For 7 crystals of three elements, we calculated the density and volume per atom with r2SCAN, using the unnamed plane-wave code. The results are collected in the table below.

| crystal | density (g/cm³) | volume per atom (Å³) |
|---|---|---|
| Al4SiC2 (R3m) | 2.8 | 13.8 |
| Sn4Se5S3 (Cm) | 5.2 | 25.9 |
| NbSiC2 (P3m1) | 4.9 | 12.2 |
| HfPtGe2 (Pmn2_1) | 12.0 | 17.9 |
| TaNbN2 (Pbcm) | 11.8 | 10.6 |
| PdPtSi (Pm) | 12.7 | 14.4 |
| ThYN2 (P4/mmm) | 9.0 | 16.1 |

In this table, the volume per atom and the density show no clear relation. A density in g/cm³ is 1.6605 times the mean atomic mass in u divided by the volume per atom in Å³. The volume per atom ranges from 10.6 Å³ for TaNbN2 to 25.9 Å³ for Sn4Se5S3.